# Defect formation energy and maximum shift of a host atom of point defects in crystals that contain thorium

Listed below are the defect formation energy and maximum shift of a host atom of 6 point defects in crystals that contain thorium. The values were calculated with SevenNet at the SevenNet-l3i5 level.

| crystal | crystal structure | defect | defect formation energy (eV) | max. shift of a host atom (Å) |
|---|---|---|---|---|
| ThFe2SiC | Cmcm | Th vacancy, cell of 29 atoms | 4.28 | 0.161 |
| ThCu2H2 | P6/mmm | Th vacancy, cell of 29 atoms | 3.75 | 0.036 |
| ThFe2Si2 | I4/mmm | Si vacancy, cell of 24 atoms | 3.22 | 0.109 |
| ThGeSe | I4/mmm | Se vacancy, cell of 29 atoms | 3.12 | 0.128 |
| ThRbCuS3 | Cmcm | Cu vacancy, cell of 35 atoms | 0.70 | 0.217 |
| Th3Na | Cu3Au type | Th interstitial, cell of 33 atoms | -0.13 | 3.578 |

The largest maximum shift of a host atom is found for the Th interstitial in Th3Na (3.578 Å), the smallest for the Th vacancy in ThCu2H2 (0.036 Å). Crystals with a larger maximum shift of a host atom tend to show a lower defect formation energy. An exception is provided by the Th vacancy in ThFe2SiC and the Si vacancy in ThFe2Si2: the Th vacancy in ThFe2SiC has the larger maximum shift of a host atom (0.161 Å against 0.109 Å), yet its defect formation energy is higher (4.28 eV against 3.22 eV). The defect energies are calculated for neutral defects, with atoms exchanged with the pure elements.